The formation energy, volume per atom, maximum atomic spin moment and density of crystals that contain iridium

The table below lists the formation energy, volume per atom, maximum atomic spin moment and density of 7 crystals that contain iridium, all calculated with PBEsol in GPAW 26.7.0.

```
crystal,structure,formation energy (eV/atom),volume per atom (Å³),max. spin moment of an atom (μB),density (g/cm³)
CuIrF8,Imm2,-1.329,13.31,1.28,5.087
Ba2SrIrO6,Fm-3m,-2.117,15.49,1.37,6.973
Al3CoNiIr,P4mm,-0.718,12.24,0.47,8.837
MnAl4NiIr2,Cmmm,-0.669,12.75,1.16,9.863
Co2NiIr,P-6m2,0.080,11.72,1.75,13.065
Co3Ir,P-6m2,0.072,11.67,1.73,13.129
Fe2Ni2Pt3Ir,Pmmm,-0.120,13.12,3.02,15.927
```

A higher density mostly goes together with a larger maximum atomic spin moment in this table, although some crystals depart from this. One departure from the rule is found in Al3CoNiIr, whose density of 8.837 g/cm³ is higher than the 5.087 g/cm³ of CuIrF8, while its maximum atomic spin moment of 0.47 μB is smaller than the 1.28 μB of CuIrF8. The same kind of exception appears when MnAl4NiIr2 is set beside Ba2SrIrO6. Here MnAl4NiIr2 has the higher density (9.863 g/cm³, compared with 6.973 g/cm³), and yet its maximum atomic spin moment is smaller (1.16 μB, compared with 1.37 μB). Of all the crystals in the table, Fe2Ni2Pt3Ir has the largest maximum atomic spin moment, 3.02 μB, and Al3CoNiIr the smallest, 0.47 μB.